The table below lists the surface energy and work function of 8 films with (001) faces, calculated with PBEsol in Quantum ESPRESSO.

```
crystal       crystal structure    film  surface energy (J/m²)  work function (eV)
Zr2N(001)                rutile   6.5 Å                   2.45                3.12
Si2C3(001)                 C2/m  12.7 Å                   1.18                5.31
CuP2(001)                P2_1/c   6.8 Å                   1.37                5.26
Ag(001)                     fcc  10.3 Å                   1.10                4.32
NiSi(001)                  Pnma  11.0 Å                   2.11                4.46
Ta2NbC3(001)               Cmcm   4.4 Å                   1.96                3.40
Ti(001)                     fcc  14.2 Å                   1.79                4.16
TiSi2(001)                 Fddd   8.5 Å                   2.16                3.78
```

In most cases, the crystals with the higher surface energy showed the smaller work function. CuP2(001) and Ag(001) went against the tendency. The surface energy was higher for CuP2(001) (1.37 J/m²) than for Ag(001) (1.10 J/m²), while the work function of CuP2(001) (5.26 eV) was larger than that of Ag(001) (4.32 eV). Si2C3(001) came out with the largest work function, 5.31 eV, while Zr2N(001) had the smallest work function, 3.12 eV.